# Table of formation energy, volume per atom, minimum optical phonon frequency and density of states near the Fermi level for crystals that contain silver

We calculated the formation energy, volume per atom, minimum optical phonon frequency and density of states near the Fermi level of 8 crystals that contain silver with HSE06. The calculations were run in the unnamed plane-wave code. The results are in the table.

| crystal | structure | formation energy (eV/atom) | volume per atom (Å³) | min. optical phonon at Γ (cm⁻¹) | DOS within 0.2 eV of the Fermi level (states/eV per atom) |
|---|---|---|---|---|---|
| Al3NiAg2 | P4/mmm | -0.2475 | 14.8 | 62.1 | 0.20 |
| SrAgGe3 | I4mm | -0.2542 | 22.1 | 70.0 | 0.22 |
| CuAg2 | I4/mcm | 0.0939 | 16.3 | 54.2 | 0.26 |
| Cu5Ag | P4/mmm | 0.0452 | 13.0 | 78.2 | 0.23 |
| Ag5Sn | R32 | -0.0132 | 18.6 | 65.0 | 0.25 |
| InAg2Au | P4/mmm | -0.1319 | 18.5 | 71.8 | 0.22 |
| Ag3Pt | I4/mmm | -0.0144 | 16.9 | 107.5 | 0.23 |
| Cu2Ag | P4/nmm | 0.1490 | 14.6 | 53.8 | 0.25 |

CuAg2 has the highest density of states near the Fermi level in the table, at 0.26 states/eV per atom. Al3NiAg2 has the lowest density of states near the Fermi level, at 0.20 states/eV per atom. In most cases, a higher density of states near the Fermi level goes with a higher formation energy. There may be exceptions. The trend does not hold for SrAgGe3 and Al3NiAg2. SrAgGe3 has a density of states near the Fermi level of 0.22 states/eV per atom and Al3NiAg2 one of 0.20 states/eV per atom. Still, the formation energy of SrAgGe3 is lower: -0.2542 eV/atom against -0.2475 eV/atom. 3 crystals in the table contain copper. Their mean density of states near the Fermi level is 0.25 states/eV per atom. The other crystals have a mean density of states near the Fermi level of 0.22 states/eV per atom.